The elastic constant C44, minimum optical phonon frequency, elastic constant C13 and Debye temperature of 16 crystals that contain cobalt were calculated with EAM, using LAMMPS 22 Jul 2025, and are collected in the table.

```
crystal     structure  C44 (GPa)  min. optical phonon at Γ (cm⁻¹)  C13 (GPa)  elastic Debye temperature (K)
Co2CuAg           R3m       35.1                               60      93.57                          303.7
CoNi3Ag4          R3m       36.9                               35      89.35                          284.4
Co5Ag6Au         P3m1       38.4                               23      96.40                          281.5
Co5Cu3           R-3m       53.0                              123      91.22                          393.2
Co2NiCu           R3m       57.8                               91      88.61                          411.0
CoNi2Cu2         R-3m       58.8                               75      76.06                          412.3
Co6NiPt         P-6m2       66.7                              102     136.78                          362.3
CoNi2           P-3m1       67.0                              119     101.70                          442.6
Co2NiAg          P4mm       71.4                               98     125.54                          320.8
Fe6CoPt          R-3m       73.8                              116     125.55                          420.8
Fe2Co3Ag3        P4mm       80.8                              107     126.91                          321.5
Co7Pd6Pt       P4/mmm       96.1                               36     172.90                          339.1
Co7Cu          P4/mmm       97.3                               75     146.66                          392.1
Co3Ni3Cu2        P4mm      108.9                              146     141.98                          424.3
FeCo2Ni4Pt       P4mm      110.3                              116     164.37                          358.6
Fe3Co2Ni       P4/mmm      120.2                              141     153.73                          394.9
```

On the whole, the Debye temperature is higher where the minimum optical phonon frequency is higher. The tendency does not hold for FeCo2Ni4Pt and CoNi2Cu2. Although FeCo2Ni4Pt has the higher minimum optical phonon frequency of the two (116 cm⁻¹, 75 cm⁻¹), its Debye temperature of 358.6 K is lower than the 412.3 K of CoNi2Cu2.